We calculated work function and density of states near the Fermi level for 9 films that contain silicon. The method was r2SCAN and the program was the unnamed code. The results are collected in the table below. A different method, PBE, was used to relax the structures first.

```
crystal           crystal structure    film  work function (eV)  DOS within 0.2 eV of the Fermi level (states/eV per atom)
TiV4Si3(101)                 I4/mcm  10.6 Å               4.218                                                       0.75
Ta3SiGe5(001)                    C2   6.8 Å               4.408                                                       0.59
Mn2SiGe(100)                   P2_1   4.6 Å               4.334                                                       0.52
W2MoSi6(010)                   Fmmm   7.9 Å               4.604                                                       0.47
Ni3PdSi4(010)                P2_1/m   5.1 Å               4.614                                                       0.45
NbReSi(10-10)                 P-62m  11.9 Å               4.529                                                       0.44
Ni3IrSi2Ge2(100)               I4mm   9.3 Å               4.858                                                       0.39
NiPdSi2(001)                 P2_1/m  17.8 Å               4.689                                                       0.36
Pd2SiGe(001)                   P2_1  10.7 Å               4.557                                                       0.27
```

Sorting the rows by work function reveals a pattern. Crystals whose work function is larger tend to have a density of states near the Fermi level that is lower, though not in every case. Not every pair fits. Compare W2MoSi6(010) (work function 4.604 eV, density of states near the Fermi level 0.47 states/eV per atom) with NbReSi(10-10) (work function 4.529 eV, density of states near the Fermi level 0.44 states/eV per atom). The work function is larger for W2MoSi6(010), and yet the density of states near the Fermi level is higher.